# Computed density of states near the Fermi level, mean nearest-neighbour distance and formation energy across crystals that contain zirconium

The calculations used PBEsol in SIESTA and cover 13 crystals that contain zirconium. For each, the table gives the density of states near the Fermi level, mean nearest-neighbour distance and formation energy.

| crystal | DOS within 0.2 eV of the Fermi level (states/eV per atom) | mean nearest-neighbour distance (Å) | formation energy (eV/atom) |
|---|---|---|---|
| BaLu2Zr (P-6m2) | 1.194 | 3.26 | 0.1920 |
| Zr4CoCu (I422) | 1.120 | 2.68 | -0.1853 |
| LaZrAl8 (C2/m) | 0.571 | 2.67 | -0.1936 |
| ZrPtSiGe (Pm) | 0.502 | 2.58 | -0.5964 |
| Zr2TaSi2 (P4/mbm) | 0.411 | 2.58 | -0.9139 |
| BaZrAl8 (C2/m) | 0.397 | 2.70 | -0.1619 |
| Zr5CN4 (R-3m) | 0.324 | 2.28 | -1.9743 |
| ZrTa3C4 (Cmmm) | 0.299 | 2.23 | -0.8104 |
| ZrHfTi2Si4 (Pm) | 0.280 | 2.53 | -0.8992 |
| ZrTiSiGe (Pm) | 0.277 | 2.58 | -0.8249 |
| Ba2ZrTaO6 (Fm-3m) | 0.186 | 2.21 | -3.4217 |
| Ca2ZrTaO6 (P4/mmm) | 0.183 | 2.17 | -3.1528 |
| Zr3Hf2C5 (R-3m) | 0.149 | 2.32 | -1.0183 |

On the whole, the formation energy and the mean nearest-neighbour distance rise together, with a higher formation energy mostly matching a larger mean nearest-neighbour distance. The tendency does not hold for ZrTa3C4 and Zr2TaSi2. Although ZrTa3C4 has a higher formation energy, -0.8104 eV/atom compared with -0.9139 eV/atom, its mean nearest-neighbour distance of 2.23 Å is smaller than the 2.58 Å of Zr2TaSi2. Across the table, the mean nearest-neighbour distance spans from 2.17 Å for Ca2ZrTaO6 up to 3.26 Å for BaLu2Zr.